### Crystals of space group Amm2 that contain sulfur: calculated mean nearest-neighbour distance, formation energy and band gap

Using VASP 6.6.1 with r2SCAN, we computed the mean nearest-neighbour distance, formation energy and band gap of 11 crystals of space group Amm2 that contain sulfur, and the table reports the results. The mean atomic mass is given for reference and follows from the formula, not from the calculations.

| crystal | mean nearest-neighbour distance (Å) | formation energy (eV/atom) | mean atomic mass (u) | band gap (eV) |
|---|---|---|---|---|
| WMoS3O | 2.21 | -0.81 | 65 | 0.00 |
| Cu3SbS4 | 2.30 | -0.26 | 55 | 0.00 |
| AlAgS2 | 2.30 | -0.75 | 50 | 0.29 |
| CdAu2GeS4 | 2.31 | -0.18 | 88 | 0.00 |
| NaLiTa2S6 | 2.34 | -1.07 | 58 | 1.67 |
| Nb6PbS16 | 2.38 | -0.79 | 56 | 0.00 |
| Mg4GaInAg2S8 | 2.41 | -1.13 | 47 | 2.44 |
| KScPb2S6 | 2.45 | -0.81 | 69 | 0.89 |
| CsRbCu2S4 | 2.51 | -0.70 | 59 | 1.04 |
| Zr3HfS8 | 2.53 | -1.57 | 59 | 1.17 |
| Cd2Hg2TeSeS2 | 2.62 | -0.44 | 112 | 0.00 |

A higher formation energy is mostly accompanied by a smaller band gap in this set, though not in every case. CsRbCu2S4 runs against this trend. Its formation energy is higher than that of WMoS3O (-0.70 eV/atom against -0.81 eV/atom), yet its band gap is larger (1.04 eV against 0.00 eV).